## Survey of density of states near the Fermi level and degree of spin polarisation near the Fermi level across crystals that contain boron

For 6 crystals that contain boron, the density of states near the Fermi level and degree of spin polarisation near the Fermi level were calculated with revPBE using GPAW, and the results are collected in the table below. Prior to these calculations, all structures had been relaxed using PBEsol. The mean atomic mass is not a calculated result but follows directly from the chemical formula.

```
crystal          mean atomic mass (u)  DOS within 0.2 eV of the Fermi level (states/eV per atom)  degree of spin polarisation (%)
MnCoB2 (Pmn2_1)                  33.9                                                      0.500                            47.61
VFeB (P-62m)                     39.2                                                      0.745                            38.79
FeNiB8 (C2/m)                    20.1                                                      0.480                            18.64
FeMoB (P-62m)                    54.2                                                      0.479                            15.86
Fe2B (I4/mcm)                    40.8                                                      0.802                            14.11
NbFeB (P-62m)                    53.2                                                      0.664                             0.88
```

The highest degree of spin polarisation near the Fermi level in the table belongs to MnCoB2 (47.61 %). The lowest degree of spin polarisation near the Fermi level belongs to NbFeB (0.88 %). Taken as a whole, the table suggests that a lower degree of spin polarisation near the Fermi level usually accompanies a higher mean atomic mass. An exception is MnCoB2 compared with FeNiB8: although the mean atomic mass of MnCoB2 is higher (33.9 u against 20.1 u), its degree of spin polarisation near the Fermi level is higher (47.61 % against 18.64 %).